Below are calculated band gap and formation energy for 13 crystals of space group Pnma that contain tellurium. The calculations used PBEsol and ran in VASP.

| crystal | band gap (eV) | formation energy (eV/atom) |
|---|---|---|
| LiHgTe | 0.000 | -0.45 |
| TlHgTe | 0.000 | -0.12 |
| InTlTe | 0.000 | -0.16 |
| ZrTe | 0.000 | -0.95 |
| AlInTe2 | 0.000 | -0.27 |
| BiSbTe3 | 0.262 | -0.12 |
| LiAgTe | 0.408 | -0.46 |
| TlAgTe | 0.468 | -0.17 |
| KTlTe | 0.820 | -0.61 |
| RbTlTe | 1.139 | -0.61 |
| SnTeO4 | 1.454 | -0.96 |
| Cs2Te | 1.834 | -1.03 |
| NaLiTe | 2.336 | -0.99 |

In most cases, the crystal with the larger band gap has the lower formation energy. The tendency does not hold for TlAgTe and ZrTe. With 0.468 eV against 0.000 eV, TlAgTe has the larger band gap, but with -0.17 eV/atom against -0.95 eV/atom, its formation energy is higher.

The band gaps here come from PBEsol. Such values are usually smaller than measured ones.